This table collects calculated volume per atom and density for 15 crystals of space group P4/mmm, obtained with PBE in VASP. Unlike the other columns, the mean atomic mass is not calculated but taken from the formula.

```
crystal    volume per atom (Å³)  density (g/cm³)  mean atomic mass (u)
CsRu2                     23.13             8.02                 111.7
K3TeH                     46.45             1.76                  49.2
Ti2Te2Se                  25.12             5.68                  86.0
GaSb5P                    40.74             4.13                 101.4
HfIn2Se5                  22.55             7.39                 100.4
Al4O                      16.93             2.43                  24.8
CaF2                      14.17             3.05                  26.0
WGe3                      16.66            10.01                 100.4
ZnCd3Se3S                 26.55             5.25                  83.9
K3Ta2H9                   14.17             4.09                  34.9
Ge2Sb                     25.06             5.90                  89.0
NaCaI2                    32.12             4.09                  79.2
Be2S                      12.72             2.18                  16.7
MgTiF4                    10.74             3.82                  24.7
Ti3MoSi8                  14.11             4.55                  38.7
```

The mean atomic mass and the density tend to rise together across the table. An exception appears when K3TeH is compared with MgTiF4. With a mean atomic mass of 49.2 u against 24.7 u, K3TeH has the higher mean atomic mass, while its density (1.76 g/cm³) is lower than that of MgTiF4 (3.82 g/cm³).

The lower density of K3TeH does not come from lighter atoms, since its atoms are the heavier ones. It comes from the room they take up. The volume per atom is 46.45 Å³ for K3TeH and 10.74 Å³ for MgTiF4. Since density is mass over volume per atom, this settles the comparison. Another exception concerns GaSb5P and Ti2Te2Se. The mean atomic mass of GaSb5P is higher (101.4 u against 86.0 u), but its density is lower (4.13 g/cm³ against 5.68 g/cm³ for Ti2Te2Se). GaSb5P and Ti2Te2Se differ in both mean atomic mass and volume per atom. GaSb5P has the heavier atoms. Its volume per atom, 40.74 Å³ against 25.12 Å³, is also larger. The volume difference is the larger effect, so GaSb5P is the less dense crystal. A similar mean atomic mass does not imply a similar density: GaSb5P and WGe3 have mean atomic masses of 101.4 u and 100.4 u but densities of 4.13 g/cm³ and 10.01 g/cm³.